This memo collects calculated maximum zone-centre phonon frequency without LO shift and shear modulus for 11 crystals of space group Imm2. The calculations were run with PBE in the unnamed plane-wave code.

```
crystal     max. phonon at Γ, no LO shift (cm⁻¹)  shear modulus (GPa)
AlIn2As2N                                  407.6                 29.9
ZnCd4S5                                    293.5                 19.7
Zr3Hf3N8                                   774.0                 89.9
TaVN2                                      699.8                235.4
TiTaN2                                     638.7                192.0
AlGa2P3                                    423.8                 49.7
ZnCd4Te5                                   162.7                 14.7
YTiAl2O6                                   726.6                 72.7
Al3As2P                                    407.6                 42.1
GaIn2Sb3                                   193.0                 21.7
SrZrGa2Ag2                                 189.5                 31.4
```

In most cases, a higher maximum zone-centre phonon frequency without LO shift goes together with a higher shear modulus. Compare ZnCd4S5 and SrZrGa2Ag2: the maximum zone-centre phonon frequency without LO shift is higher for ZnCd4S5 (293.5 cm⁻¹ as opposed to 189.5 cm⁻¹), yet the shear modulus of ZnCd4S5 is lower, at 19.7 GPa against 31.4 GPa. In the comparison of Zr3Hf3N8 with TaVN2, the tendency is broken as well. The maximum zone-centre phonon frequency without LO shift is 774.0 cm⁻¹ for Zr3Hf3N8 and 699.8 cm⁻¹ for TaVN2, so Zr3Hf3N8 has the higher maximum zone-centre phonon frequency without LO shift. The shear modulus of Zr3Hf3N8 is still lower, with 89.9 GPa against 235.4 GPa. Taking the 4 crystals that contain nitrogen as one group, their mean shear modulus is 136.8 GPa. The remaining crystals have a mean of 36.0 GPa. The shear modulus ranges from 14.7 GPa for ZnCd4Te5 to 235.4 GPa for TaVN2.